For 14 crystals of space group Cmmm, the following table gives the volumes per atom as calculated with MEAM in LAMMPS. Unlike the other columns, the mean atomic mass needs no calculation: it comes straight from the formula.

| crystal | volume per atom (Å³) | mean atomic mass (u) |
|---|---|---|
| Ni5Pt | 11.62 | 81 |
| Al3CoNi2 | 11.92 | 43 |
| Fe5Co3 | 11.48 | 57 |
| MnFe2Ni9 | 11.26 | 58 |
| TiV | 15.67 | 49 |
| Ni2Pt | 12.31 | 104 |
| MnFe2Co3 | 11.56 | 57 |
| CuPd3 | 13.84 | 96 |
| MnFeNi6 | 11.27 | 58 |
| MnFe2 | 11.91 | 56 |
| Fe7Co | 11.65 | 56 |
| NiCu | 11.39 | 61 |
| Zr2Ag | 21.10 | 97 |
| FePt3 | 14.25 | 160 |

We looked for a connection between the mean atomic mass and the volume per atom in these data, but there is no clear one. Of all the crystals in the table, Zr2Ag has the largest volume per atom at 21.10 Å³, while MnFe2Ni9 has the smallest volume per atom at 11.26 Å³. CuPd3 and Zr2Ag are almost twins in mean atomic mass (96 u and 97 u) but not in volume per atom, where they reach 13.84 Å³ and 21.10 Å³.